# Poisson's ratio and maximum zone-centre phonon frequency without LO shift across crystals that contain scandium

Here 7 crystals that contain scandium appear with their Poisson's ratio and maximum zone-centre phonon frequency without LO shift, each computed with SevenNet-l3i5 using SevenNet 0.13.0.

```
crystal	Poisson's ratio	max. phonon at Γ, no LO shift (cm⁻¹)
Sc5Al2P7 (C2/m)	0.3502	316.21
ScTa2AlO8 (P2)	0.3244	806.47
ScGa3O6 (R3)	0.3228	634.70
ScGaO3 (R32)	0.3195	630.26
Sc3CuO (Pm-3m)	0.2957	391.06
Sc4In3N7 (C2/m)	0.2722	550.11
Lu2ScAlO6 (R-3)	0.2623	669.93
```

Lu2ScAlO6 shows the lowest Poisson's ratio, 0.2623, and Sc5Al2P7 the highest, 0.3502. Knowing the Poisson's ratio tells us little about the maximum zone-centre phonon frequency without LO shift here.